## Calculated transverse speed of sound and density of crystals of space group P3m1

The transverse speed of sound and density given here for 9 crystals of space group P3m1 were calculated, with SevenNet-l3i5+D3(BJ) as the method and SevenNet as the code.

| crystal | transverse speed of sound (km/s) | density (g/cm³) |
|---|---|---|
| GaInN2 | 3.129 | 6.49 |
| Zn3HgTe4 | 1.531 | 6.30 |
| GaInSb2 | 1.554 | 5.61 |
| GaInAs2 | 2.128 | 5.39 |
| MgZn2Cd3Te6 | 1.503 | 5.38 |
| CdHgS2 | 1.426 | 6.09 |
| Al4As3P | 3.060 | 3.43 |
| ZnCd3Te2Se2 | 1.472 | 5.63 |
| GaInP2 | 2.688 | 4.49 |

At the top of the range in density sits GaInN2 with 6.49 g/cm³, and at the bottom Al4As3P with 3.43 g/cm³. Sorting by the density does not put the transverse speed of sound in any recognisable order here.